### Computed defect formation energy and gap between filled and empty levels for a set of point defects in crystals that contain sulfur

The table below lists the defect formation energy and gap between filled and empty levels of 13 point defects in crystals that contain sulfur, calculated with r2SCAN in GPAW 26.7.0.

```
crystal,crystal structure,defect,defect formation energy (eV),gap between filled and empty levels (eV)
AlInS3,R3c,"H interstitial, cell of 31 atoms",1.8,0.00
Zn3Cd3SeS5,Cm,"Se interstitial, cell of 25 atoms",1.6,1.54
Sr4Se3S,Pm-3m,"S interstitial, cell of 33 atoms",1.0,2.64
W2MoS6,–,"S-on-Mo antisite, sheet, cell of 36 atoms",6.5,0.62
Li2GePbS4,I-42m,"Li vacancy, cell of 31 atoms",3.6,0.00
Cd5HgS6,P3m1,"Hg-on-Cd antisite (site 4 of 5), cell of 36 atoms",1.1,1.03
MgCdS2,P3m1,"Cd vacancy, cell of 35 atoms",4.8,0.00
Zn4Te2SeS,P-42m,"Te-on-S antisite, cell of 32 atoms",0.6,1.57
HgPbS2,R3m,"Hg-on-Pb antisite, cell of 28 atoms",0.9,1.19
Pb2TeS,R-3m,"Te vacancy, cell of 27 atoms",2.4,0.37
Cd4Se3S,P3m1,"S interstitial, cell of 33 atoms",1.2,0.91
Cd6TeSe3S2,Pm,"Cd interstitial, cell of 25 atoms",2.6,0.00
Al2S3,Cc,"Cu interstitial, cell of 31 atoms",2.2,0.00
```

The 5 crystals that contain selenium have a mean gap between filled and empty levels of 1.33 eV, compared with 0.40 eV for the rest. On the whole, the gap between filled and empty levels tends to fall as the defect formation energy rises. Compare the S-on-Mo antisite in W2MoS6 with the H interstitial in AlInS3: the former has the higher defect formation energy, at 6.5 eV against 1.8 eV, but its gap between filled and empty levels of 0.62 eV is larger than the 0.00 eV of the H interstitial in AlInS3. The comparison of the Se interstitial in Zn3Cd3SeS5 with the Hg-on-Cd antisite in Cd5HgS6 also runs counter to the trend. With 1.6 eV, the Se interstitial in Zn3Cd3SeS5 has the higher defect formation energy (the value for the Hg-on-Cd antisite in Cd5HgS6 is 1.1 eV), but its gap between filled and empty levels of 1.54 eV is larger than the 1.03 eV obtained for the Hg-on-Cd antisite in Cd5HgS6.